### Aluminium vacancies, calculated maximum shift of a host atom, maximum atomic spin moment and maximum gap near the Fermi level

For 8 aluminium vacancies, maximum shift of a host atom, maximum atomic spin moment and maximum gap near the Fermi level were calculated with LDA using VASP 6.6.1. The results are tabulated below.

| crystal | crystal structure | defect | max. shift of a host atom (Å) | max. spin moment of an atom (μB) | max. gap near the Fermi level (eV) |
|---|---|---|---|---|---|
| ScAlO3 | R-3 | Al vacancy, cell of 39 atoms | 0.266 | 0.3 | 4.122 |
| Al2AsP | P3m1 | Al vacancy (next to 1 As and 3 P), cell of 31 atoms | 0.382 | 0.1 | 1.230 |
| Mg2NbAlO6 | R3 | Al vacancy, cell of 39 atoms | 0.299 | 0.3 | 3.565 |
| Al3In2As3P2 | R3m | Al vacancy (next to 1 As and 3 P), cell of 29 atoms | 0.355 | 0.1 | 0.913 |
| AlN | wurtzite | Al vacancy, cell of 35 atoms | 0.217 | 0.4 | 3.657 |
| Al2O3 | R-3 | Al vacancy (site 2 of 3), cell of 39 atoms | 0.340 | 0.3 | 5.869 |
| GaAl3N4 | P-43m | Al vacancy, cell of 31 atoms | 0.208 | 0.4 | 2.707 |
| Al3GaO6 | R3 | Al vacancy (site 3 of 3), cell of 39 atoms | 0.212 | 0.3 | 4.881 |

A larger maximum shift of a host atom generally goes with a smaller maximum atomic spin moment in this set. The trend does not hold for the Al vacancy in AlN and the Al vacancy in Al3GaO6. With 0.217 Å against 0.212 Å, the maximum shift of a host atom of the Al vacancy in AlN is larger, while its maximum atomic spin moment, 0.4 μB against 0.3 μB, is larger.